Data on crystals of the Cu3Au type: Poisson's ratio and entropy at 298 K

Below are the Poisson's ratio and entropy at 298 K of 18 crystals of the Cu3Au type. All values come from PET-OMAD-S calculations run in UPET 0.3.1.

<table>
<tr><th>crystal</th><th>Poisson's ratio</th><th>entropy at 298 K (J/(K·mol of atoms))</th></tr>
<tr><td>LuAl3</td><td>0.168</td><td>29.71</td></tr>
<tr><td>Pd3Pt</td><td>0.393</td><td>35.98</td></tr>
<tr><td>NbIr3</td><td>0.240</td><td>33.84</td></tr>
<tr><td>VRh3</td><td>0.248</td><td>29.60</td></tr>
<tr><td>LiCu3</td><td>0.326</td><td>28.48</td></tr>
<tr><td>Pt3Sn</td><td>0.365</td><td>43.32</td></tr>
<tr><td>MgAg3</td><td>0.320</td><td>38.74</td></tr>
<tr><td>Cu3Pd</td><td>0.348</td><td>33.32</td></tr>
<tr><td>MgPd3</td><td>0.366</td><td>34.25</td></tr>
<tr><td>ScPd3</td><td>0.315</td><td>35.21</td></tr>
<tr><td>AgPd3</td><td>0.376</td><td>36.05</td></tr>
<tr><td>SnPb3</td><td>0.401</td><td>62.23</td></tr>
<tr><td>Pd3Rh</td><td>0.347</td><td>33.87</td></tr>
<tr><td>Pd3Pb</td><td>0.341</td><td>41.42</td></tr>
<tr><td>NiW3</td><td>0.361</td><td>36.11</td></tr>
<tr><td>Pt3Ir</td><td>0.348</td><td>38.38</td></tr>
<tr><td>PdRh3</td><td>0.289</td><td>31.71</td></tr>
<tr><td>LiAl3</td><td>0.215</td><td>24.36</td></tr>
</table>

SnPb3 has the highest Poisson's ratio, 0.401, while LuAl3 has the lowest, 0.168. The Poisson's ratio and the entropy at 298 K tend to rise together: a higher Poisson's ratio usually goes with a higher entropy at 298 K. MgPd3 and MgAg3 go against this tendency. The Poisson's ratio of MgPd3 is higher (0.366 against 0.320), yet its entropy at 298 K is lower: 34.25 J/(K·mol of atoms) against 38.74 J/(K·mol of atoms). The mean Poisson's ratio is 0.369 for the 3 crystals that contain platinum and 0.311 for the others.